Volume per atom and lattice parameter c in crystals of space group I-4

The table below lists the volume per atom and lattice parameter c of 8 crystals of space group I-4, all calculated with OFR2 in VASP.

<table>
<tr><th>crystal</th><th>volume per atom (Å³)</th><th>c (Å)</th></tr>
<tr><td>Na2AlGaS4</td><td>22.11</td><td>8.9404</td></tr>
<tr><td>Be2SiGeP4</td><td>16.96</td><td>10.2745</td></tr>
<tr><td>AlGaAg2S4</td><td>20.96</td><td>10.3668</td></tr>
<tr><td>AlGaAu2S4</td><td>20.72</td><td>10.5416</td></tr>
<tr><td>BeCu2GeSe4</td><td>19.98</td><td>10.6707</td></tr>
<tr><td>BeCu2GeTe4</td><td>25.04</td><td>11.5906</td></tr>
<tr><td>CuAgHgSiTe4</td><td>28.98</td><td>11.9447</td></tr>
<tr><td>Lu4GeSnTe2</td><td>36.47</td><td>13.6016</td></tr>
</table>

A larger volume per atom usually goes together with a larger lattice parameter c in this table. Not every pair follows this rule. With 22.11 Å³ against 19.98 Å³, Na2AlGaS4 has a larger volume per atom than BeCu2GeSe4, but its lattice parameter c is smaller: 8.9404 Å compared with 10.6707 Å. Of all the entries, Be2SiGeP4 shows the smallest volume per atom and Lu4GeSnTe2 the largest, with values of 16.96 Å³ and 36.47 Å³ respectively. If the table is divided into the 3 crystals that contain tellurium and the others, the mean volume per atom of the two groups is 30.16 Å³ and 20.15 Å³ respectively.